**Elastic constant C44 and Young's modulus in crystals that contain magnesium**

This table covers 11 crystals that contain magnesium. Its columns give the elastic constant C44 and Young's modulus. The numbers come from PET-OMAD-S calculations run in UPET.

<table>
<tr><th>crystal</th><th>C44 (GPa)</th><th>Young's modulus (GPa)</th></tr>
<tr><td>MgAuPd6 (P4/mmm)</td><td>76.61</td><td>129</td></tr>
<tr><td>MgAu (CsCl type)</td><td>54.80</td><td>85</td></tr>
<tr><td>MgScAg2 (Heusler)</td><td>47.03</td><td>79</td></tr>
<tr><td>MgPb2SeS2 (P3m1)</td><td>43.13</td><td>76</td></tr>
<tr><td>CaMgC2O6 (R-3)</td><td>39.28</td><td>115</td></tr>
<tr><td>Cs2Mg5Sn3 (I4/mmm)</td><td>13.96</td><td>32</td></tr>
<tr><td>Mg5SeS4 (R3m)</td><td>13.59</td><td>44</td></tr>
<tr><td>Mg2Zn2Te3Se (R3m)</td><td>12.42</td><td>41</td></tr>
<tr><td>Mg2BeCd2Te5 (R3m)</td><td>11.86</td><td>37</td></tr>
<tr><td>Mg6Te2SeS3 (P31m)</td><td>10.40</td><td>33</td></tr>
<tr><td>Mg6GaSb (P-6m2)</td><td>10.07</td><td>37</td></tr>
</table>

A pattern appears when we sort by Young's modulus. As the Young's modulus becomes higher, the elastic constant C44 mostly becomes higher. Some crystals may break the pattern. Take Mg2BeCd2Te5 and Cs2Mg5Sn3 as a counterexample. Their Young's modulus values are 37 GPa and 32 GPa. Their elastic constant C44 values are 11.86 GPa and 13.96 GPa. So Mg2BeCd2Te5 has the higher Young's modulus, but its elastic constant C44 is lower. Which crystal has the highest Young's modulus? The answer is MgAuPd6, with 129 GPa. The lowest Young's modulus is found for Cs2Mg5Sn3, with 32 GPa.